Calculated density and mean nearest-neighbour distance for crystals of space group Fd-3m

This table contains 9 crystals of space group Fd-3m with their density and mean nearest-neighbour distance, calculated with MEAM in LAMMPS.

```
crystal  density (g/cm³)  mean nearest-neighbour distance (Å)
Co                  8.52                                 2.43
Fe                  7.52                                 2.49
CoNi                8.88                                 2.50
CoCu                8.76                                 2.54
CoPd               10.50                                 2.64
Ir                 21.30                                 2.66
Pd                 10.98                                 2.72
Zr2Ag               7.44                                 2.80
MgAl                2.14                                 3.04
```

Among the crystals listed, mean nearest-neighbour distance is largest for MgAl and smallest for Co, with 3.04 Å and 2.43 Å respectively. Across the listed crystals, mean nearest-neighbour distance and density vary without a clear connection. For CoPd and Ir, mean nearest-neighbour distance is nearly the same, 2.64 Å and 2.66 Å. Density, at 10.50 g/cm³ and 21.30 g/cm³, is clearly different.